## Computed lattice parameters a, crystals with the fluorite structure that contain fluorine

For 9 crystals with the fluorite structure that contain fluorine, the lattice parameters a below were calculated with PBE in VASP 6.6.1. The mean atomic mass follows directly from the formula and is not a calculated value.

\begin{tabular}{lrr}
\hline
crystal & a (Å) & mean atomic mass (u) \\
\hline
BaF2 & 6.277 & 58.44 \\
HgF2 & 5.651 & 79.53 \\
WF2 & 5.624 & 73.95 \\
CaF2 & 5.514 & 26.02 \\
CdF2 & 5.491 & 50.14 \\
IrF2 & 5.472 & 76.74 \\
SiF2 & 5.435 & 22.03 \\
HfF2 & 5.359 & 72.16 \\
ReF2 & 5.282 & 74.74 \\
\hline
\end{tabular}

The largest lattice parameter a belongs to BaF2, at 6.277 Å, and the smallest lattice parameter a to ReF2, at 5.282 Å. The lattice parameter a gives no clear guide to the mean atomic mass here. A near-equal lattice parameter a (5.491 Å against 5.472 Å) does not give CdF2 and IrF2 a similar mean atomic mass. It is 50.14 u for CdF2 and 76.74 u for IrF2.